Below are the maximum zone-centre phonon frequency without LO shift, c-axis Drude plasma energy and minimum optical phonon frequency for 11 crystals that contain aluminium. All values are my own calculations, done with PBEsol in Quantum ESPRESSO.

```json
[
  {"crystal": "Al2NiCu", "structure": "P4/mmm", "max. phonon at Γ, no LO shift (cm⁻¹)": 363.79, "c-axis Drude plasma energy (eV)": 6.835, "min. optical phonon at Γ (cm⁻¹)": 152.9},
  {"crystal": "TaAl", "structure": "P4/mmm", "max. phonon at Γ, no LO shift (cm⁻¹)": 304.62, "c-axis Drude plasma energy (eV)": 6.467, "min. optical phonon at Γ (cm⁻¹)": 218.5},
  {"crystal": "Al2NiRh", "structure": "P4/mmm", "max. phonon at Γ, no LO shift (cm⁻¹)": 401.29, "c-axis Drude plasma energy (eV)": 5.225, "min. optical phonon at Γ (cm⁻¹)": 154.3},
  {"crystal": "TiAlAg2", "structure": "P4mm", "max. phonon at Γ, no LO shift (cm⁻¹)": 304.73, "c-axis Drude plasma energy (eV)": 4.509, "min. optical phonon at Γ (cm⁻¹)": 94.1},
  {"crystal": "Al2PtRh", "structure": "P4/mmm", "max. phonon at Γ, no LO shift (cm⁻¹)": 389.64, "c-axis Drude plasma energy (eV)": 4.329, "min. optical phonon at Γ (cm⁻¹)": 104.3},
  {"crystal": "Al3NiRhRu", "structure": "P4mm", "max. phonon at Γ, no LO shift (cm⁻¹)": 396.76, "c-axis Drude plasma energy (eV)": 3.855, "min. optical phonon at Γ (cm⁻¹)": 122.1},
  {"crystal": "Ti2AlCu", "structure": "P4/mmm", "max. phonon at Γ, no LO shift (cm⁻¹)": 319.27, "c-axis Drude plasma energy (eV)": 3.060, "min. optical phonon at Γ (cm⁻¹)": 160.6},
  {"crystal": "TiTaAlRh", "structure": "P4mm", "max. phonon at Γ, no LO shift (cm⁻¹)": 305.27, "c-axis Drude plasma energy (eV)": 3.011, "min. optical phonon at Γ (cm⁻¹)": 117.5},
  {"crystal": "NbAlRu2", "structure": "P4/mmm", "max. phonon at Γ, no LO shift (cm⁻¹)": 374.06, "c-axis Drude plasma energy (eV)": 2.560, "min. optical phonon at Γ (cm⁻¹)": 158.1},
  {"crystal": "TaAl3", "structure": "I4/mmm", "max. phonon at Γ, no LO shift (cm⁻¹)": 360.33, "c-axis Drude plasma energy (eV)": 2.094, "min. optical phonon at Γ (cm⁻¹)": 162.4},
  {"crystal": "SrAl2Si2", "structure": "P-3m1", "max. phonon at Γ, no LO shift (cm⁻¹)": 369.57, "c-axis Drude plasma energy (eV)": 1.432, "min. optical phonon at Γ (cm⁻¹)": 106.5}
]
```

There is no clear tendency linking c-axis Drude plasma energy and maximum zone-centre phonon frequency without LO shift among these entries.